**Crystals of space group P6_3: birefringence and lattice parameter a**

We use VASP with PBEsol to calculate the birefringence and lattice parameter a of 8 crystals of space group P6_3. The table shows the results.

| crystal | birefringence, extraordinary less ordinary index | a (Å) |
|---|---|---|
| KAlSiO4 | -0.0041 | 5.1581 |
| KGaSiO4 | -0.0163 | 5.1826 |
| KGaGeO4 | -0.0159 | 5.2731 |
| RbNaBeF4 | 0.0081 | 5.4062 |
| KGaSnO4 | -0.0342 | 5.4848 |
| CsNaBeF4 | 0.0108 | 5.5388 |
| YH3O3 | 0.0643 | 6.1922 |
| LaH3O3 | 0.0640 | 6.4358 |

The highest birefringence we find is that of YH3O3, 0.0643, and the lowest birefringence is that of KGaSnO4, -0.0342. Most crystals follow one pattern here: the larger the lattice parameter a, the higher the birefringence. Compared with KAlSiO4, KGaSnO4 goes against the trend. It has a larger lattice parameter a, 5.4848 Å instead of 5.1581 Å, and still its birefringence of -0.0342 is lower than the -0.0041 of KAlSiO4.